**Computed elastic constant C11, lattice parameter a and band gap for a set of crystals of space group Fm-3m that contain oxygen**

Each row gives the calculated elastic constant C11, lattice parameter a and band gap for one of 12 crystals of space group Fm-3m that contain oxygen. The calculations used PBEsol, run in SIESTA 5.4.2.

```
crystal    C11 (GPa)  a (Å)  band gap (eV)
SrZr2PbO6      335.2   8.28            2.9
Cs2TaNbO6      376.6   8.19            1.5
Ca2TaAlO6      359.1   7.67            3.5
Ba2YNbO6       297.8   8.41            2.9
Ba2TaAlO6      282.3   7.96            3.6
BaSrZr2O6      333.9   8.32            3.1
Ba2TiPbO6      282.2   8.28            1.2
Ba2YBiO6       253.7   8.61            1.7
K2TaNbO6       445.6   7.97            1.7
TiSnPb2O6      294.1   8.03            2.5
BaGe2PbO6      266.8   7.81            0.0
Ba2YTaO6       305.4   8.42            3.3
```

The data give no clear trend of band gap with elastic constant C11. The elastic constant C11 hardly separates Ba2TaAlO6 (282.3 GPa) from Ba2TiPbO6 (282.2 GPa). Their band gaps, 3.6 eV and 1.2 eV, differ distinctly.

For the 7 entries that contain barium, the mean elastic constant C11 comes to 288.9 GPa. For the rest it is 362.1 GPa. The highest elastic constant C11 in the table belongs to K2TaNbO6 (445.6 GPa), the lowest to Ba2YBiO6 (253.7 GPa).